# Minimum direct gap and mean nearest-neighbour distance of crystals of space group Imm2 that contain sulfur

Calculations with optB88-vdW in CP2K 2026.2 give the minimum direct gap and mean nearest-neighbour distance of the 6 crystals of space group Imm2 that contain sulfur listed here. Unlike the other columns, the mean atomic mass is not calculated but taken from the formula of each crystal.

| crystal | minimum direct gap (eV) | mean nearest-neighbour distance (Å) | mean atomic mass (u) |
|---|---|---|---|
| TaReMo2S8 | 1.37 | 2.420 | 68 |
| W3MoS8 | 1.59 | 2.421 | 75 |
| WMo3S8 | 1.49 | 2.427 | 61 |
| Ge3SnSe2S2 | 0.61 | 2.603 | 70 |
| Ge3PbSe2S2 | 0.76 | 2.629 | 81 |
| Mo2Te3S | 0.37 | 2.662 | 101 |

As a rule, a larger mean nearest-neighbour distance goes with a smaller minimum direct gap, though the pattern is not strict. The trend does not hold everywhere. Compared with TaReMo2S8, W3MoS8 has a larger mean nearest-neighbour distance (2.421 Å against 2.420 Å), but its minimum direct gap is larger (1.59 eV against 1.37 eV). Among these crystals, the minimum direct gap is largest for W3MoS8 and smallest for Mo2Te3S, at 1.59 eV and 0.37 eV respectively.